Listed below are 11 point defects in crystals that contain carbon together with their defect formation energy, maximum atomic spin moment and maximum shift of a host atom, each obtained from a PBE calculation in the unnamed plane-wave code.

\begin{tabular}{lrrrrr}
\hline
crystal & crystal structure & defect & defect formation energy (eV) & max. spin moment of an atom (μB) & max. shift of a host atom (Å) \\
\hline
Al2Fe3Mo3C2 & P-4m2 & Mo-on-Fe antisite (10-fold site), cell of 30 atoms & 0.53 & 1.73 & 0.1 \\
Fe8CN & Fm-3m & C-on-N antisite, cell of 40 atoms & 0.57 & 3.04 & 0.0 \\
V3Al3C4O4 & Pm & V vacancy (next to 2 C and 3 O), cell of 27 atoms & 0.62 & 0.84 & 0.2 \\
Ca3VAs2C & P-6m2 & As vacancy, cell of 27 atoms & 0.63 & 1.66 & 0.2 \\
VSi3C4 & P3m1 & C vacancy (site 2 of 4), cell of 31 atoms & 2.16 & 1.06 & 0.3 \\
MgNi3C & Pm-3m & Mg vacancy, cell of 34 atoms & 2.31 & 0.09 & 0.1 \\
GeC7 & P-43m & Ge vacancy, cell of 63 atoms & 2.40 & 0.23 & 0.1 \\
CrMoCN & Pmm2 & O interstitial, cell of 33 atoms & 3.45 & 0.15 & 0.6 \\
V2Si3C5 & P3m1 & C-on-Si antisite (site 3 of 3), cell of 40 atoms & 3.78 & 0.19 & 0.2 \\
SiC & wurtzite & Si vacancy, cell of 47 atoms & 7.26 & 0.24 & 0.2 \\
C & diamond & C interstitial, cell of 33 atoms & 11.34 & 0.25 & 0.6 \\
\hline
\end{tabular}

The maximum atomic spin moment ranges from 0.09 μB for the Mg vacancy in MgNi3C up to 3.04 μB for the C-on-N antisite in Fe8CN. There is a general tendency for the maximum atomic spin moment to be smaller where the defect formation energy is higher, although the pattern is not strict. The C interstitial in C and the Mg vacancy in MgNi3C illustrate an exception: the defect formation energy of the C interstitial in C (11.34 eV) is higher than that of the Mg vacancy in MgNi3C (2.31 eV), but the maximum atomic spin moment of the C interstitial in C (0.25 μB) is larger than that of the Mg vacancy in MgNi3C (0.09 μB). All defects are taken as neutral, with energies referred to exchange of atoms with the pure elements.